## Computed bulk modulus, transverse speed of sound, longitudinal speed of sound and density across crystals of space group F-43m

Calculated with PET-MAD-S 1.6 in UPET 0.3.1, the bulk modulus, transverse speed of sound, longitudinal speed of sound and density of 9 crystals of space group F-43m are collected in the table below.

| crystal | bulk modulus (GPa) | transverse speed of sound (km/s) | longitudinal speed of sound (km/s) | density (g/cm³) |
|---|---|---|---|---|
| CsKPdF6 | 19.9 | 1.20 | 2.6 | 4.000 |
| RbKTiCl6 | 14.9 | 1.72 | 3.1 | 2.621 |
| MoTeS | 51.6 | 1.37 | 3.3 | 6.292 |
| GaInSb2 | 43.9 | 2.06 | 3.7 | 5.551 |
| Li2AlRu | 87.5 | 2.95 | 5.6 | 4.428 |
| Li2ZnAl | 43.0 | 3.78 | 5.8 | 2.993 |
| Zn4WO7 | 154.0 | 2.44 | 5.8 | 5.964 |
| ZrHfAl4 | 116.4 | 4.01 | 6.4 | 6.088 |
| Ge5SnN8 | 222.1 | 4.57 | 7.8 | 6.747 |

- The highest density in the table belongs to Ge5SnN8 (6.747 g/cm³), the lowest to RbKTiCl6 (2.621 g/cm³).
- Where bulk modulus is higher, density is usually higher too.
- Compare Zn4WO7 with MoTeS. The bulk modulus of Zn4WO7 is higher (154.0 GPa against 51.6 GPa), yet its density (5.964 g/cm³) is lower than that of MoTeS (6.292 g/cm³).